### Calculated Debye temperature, longitudinal speed of sound and band gap for crystals that contain oxygen

Unnamed-code calculations with PBEsol gave the Debye temperature, longitudinal speed of sound and band gap of the 15 crystals that contain oxygen set out in the table.

\begin{tabular}{lrrr}
\hline
crystal & elastic Debye temperature (K) & longitudinal speed of sound (km/s) & band gap (eV) \\
\hline
Mg2V2O7 (C2/m) & 528 & 7.2 & 2.5 \\
NbGa2SbO8 (Cm) & 479 & 6.8 & 2.5 \\
CaZrAl2O6 (P4/mmm) & 835 & 9.1 & 1.8 \\
Ba2LaTaO6 (C2/m) & 330 & 5.1 & 3.6 \\
SrBiIO2 (Cmcm) & 217 & 3.3 & 2.8 \\
LaWO4 (Cmmm) & 356 & 5.6 & 0.0 \\
LiPbBO4 (I-4) & 351 & 4.5 & 1.4 \\
Lu3MgO (Pm-3m) & 298 & 4.1 & 0.0 \\
ZrAl2O5 (Cmcm) & 643 & 8.0 & 4.8 \\
YIn2Cu3O6 (C2/m) & 332 & 5.4 & 1.1 \\
Ba2SrTi3O9 (P-3m1) & 637 & 7.6 & 1.8 \\
Ti2AlO5 (Cmcm) & 685 & 8.7 & 0.0 \\
ThHf2O6 (P-31m) & 388 & 5.4 & 4.5 \\
Ti3GeN4O2 (P1) & 413 & 6.4 & 2.2 \\
YCd2BiBr2O4 (Pm) & 192 & 3.0 & 2.8 \\
\hline
\end{tabular}

As far as this table goes, knowing the longitudinal speed of sound of a crystal tells one little about its band gap. With PBEsol, calculated band gaps generally come out smaller than measured.